The following 14 crystals that contain silicon were calculated with r2SCAN in VASP, and the table reports their volume per atom and density. Unlike the other columns, the mean atomic mass is obtained from the formula rather than from the calculations.

| crystal | volume per atom (Å³) | density (g/cm³) | mean atomic mass (u) |
|---|---|---|---|
| MgSiP2 (P3m1) | 21.3 | 2.233 | 28.6 |
| Si9Pb (I-4) | 21.6 | 3.539 | 46.0 |
| TiVSi4 (P2/c) | 13.2 | 4.422 | 35.2 |
| ZrSi4Sn3S2O14 (Pm) | 12.7 | 4.610 | 35.3 |
| Si2Sn2SO7 (Cm) | 12.8 | 4.746 | 36.5 |
| CoNiSi4 (R-3m) | 12.6 | 5.038 | 38.3 |
| RuSi3O8 (Immm) | 8.5 | 5.085 | 26.1 |
| Hf3Si3N8 (P31c) | 13.3 | 6.545 | 52.3 |
| Mo2Si3Ge (Aem2) | 13.8 | 6.997 | 58.1 |
| SiPb2 (Imm2) | 33.5 | 7.308 | 147.5 |
| TiPtRu2Si4 (Pm) | 14.3 | 8.064 | 69.7 |
| YTaSiGe (Pmc2_1) | 18.3 | 8.390 | 92.6 |
| Pt2SiGe (Pmn2_1) | 15.8 | 12.935 | 122.7 |
| Pt4SiGe (P-6m2) | 15.4 | 15.877 | 146.8 |

The highest density in the table belongs to Pt4SiGe (15.877 g/cm³), and the lowest to MgSiP2 (2.233 g/cm³). Crystals with a higher density tend to have a higher mean atomic mass as well, although the trend is not without exceptions.

A case that does not fit is the comparison of RuSi3O8 (density 5.085 g/cm³, mean atomic mass 26.1 u) with Si9Pb (density 3.539 g/cm³, mean atomic mass 46.0 u), where the higher density is accompanied by a lower mean atomic mass. The lower density of Si9Pb compared with RuSi3O8, despite its heavier atoms, follows from the volume per atom: 21.6 Å³ for Si9Pb against 8.5 Å³ for RuSi3O8. As density equals mean atomic mass over volume per atom, this fully explains the result. For the 3 entries that contain platinum, the density averages 12.292 g/cm³. The corresponding mean for the other entries is 5.356 g/cm³.